Below are 14 crystals of space group P2/m. Their band gaps were computed at the HSE06@PBE level with GPAW. The crystal structures were relaxed beforehand with PBE. The mean atomic masses require no calculation. They are taken from the formulas.

<table>
<tr><th>crystal</th><th>mean atomic mass (u)</th><th>band gap (eV)</th></tr>
<tr><td>Sr4ZrHfO8</td><td>53.4</td><td>5.16</td></tr>
<tr><td>ZnHgPb6Se8</td><td>133.8</td><td>1.24</td></tr>
<tr><td>Mg5ZnO6</td><td>23.6</td><td>5.25</td></tr>
<tr><td>NaLiIr2O4</td><td>59.8</td><td>2.93</td></tr>
<tr><td>Ba4SnPbO8</td><td>71.7</td><td>2.64</td></tr>
<tr><td>ZrSi3O8</td><td>25.3</td><td>3.27</td></tr>
<tr><td>Li5PCl2</td><td>17.1</td><td>2.39</td></tr>
<tr><td>Pb6TeS5</td><td>127.6</td><td>0.67</td></tr>
<tr><td>MgSnPb4Se6</td><td>120.5</td><td>0.44</td></tr>
<tr><td>Mg8ZnCdO10</td><td>26.6</td><td>4.27</td></tr>
<tr><td>Si3GeO8</td><td>23.7</td><td>5.50</td></tr>
<tr><td>ZnHgPb6S8</td><td>110.4</td><td>1.55</td></tr>
<tr><td>ZnHgPb6Te8</td><td>158.1</td><td>0.81</td></tr>
<tr><td>MgZnSi2O6</td><td>24.2</td><td>4.94</td></tr>
</table>

A tendency appears when we sort by the mean atomic mass. As the mean atomic mass becomes higher, the band gap mostly becomes smaller. Sr4ZrHfO8 and Li5PCl2 run against this tendency. Although Sr4ZrHfO8 has the higher mean atomic mass (53.4 u, compared with 17.1 u for Li5PCl2), its band gap of 5.16 eV is larger than the 2.39 eV of Li5PCl2. Of all the crystals, Si3GeO8 has the largest band gap, with 5.50 eV. At the other end stands MgSnPb4Se6, with 0.44 eV.